Below are 8 crystals that contain gallium with their band gap and mean nearest-neighbour distance. All values were calculated with PBE in Quantum ESPRESSO.

| crystal | structure | band gap (eV) | mean nearest-neighbour distance (Å) |
|---|---|---|---|
| GaSbN2 | P3m1 | 0.2 | 2.0356 |
| ScAlGa2N4 | P-42m | 2.4 | 1.9585 |
| Mn2GaAg4Si | R-3m | 0.0 | 2.7594 |
| Ga3In4As5P2 | R3m | 0.0 | 2.5356 |
| ScAlGaInS6 | R3 | 1.6 | 2.4678 |
| Sc2Al2GaN5 | C2/m | 1.1 | 2.0765 |
| LiGa2Ir | Heusler | 0.0 | 2.6359 |
| YGaPbO4 | I4mm | 1.6 | 2.0732 |

- If you take the 3 crystals that contain scandium, their mean band gap comes to 1.7 eV, against 0.4 eV for the remainder.
- The table suggests that the mean nearest-neighbour distance tends to be smaller in crystals whose band gap is larger, at least as a rule.
- The trend breaks down for ScAlGaInS6 and GaSbN2. Although ScAlGaInS6 has the larger band gap of the two (1.6 eV and 0.2 eV), its mean nearest-neighbour distance is larger than that of GaSbN2 (2.4678 Å and 2.0356 Å).

Bear in mind that these calculations say nothing about whether every one of these crystals can be made. Some are known only as predictions.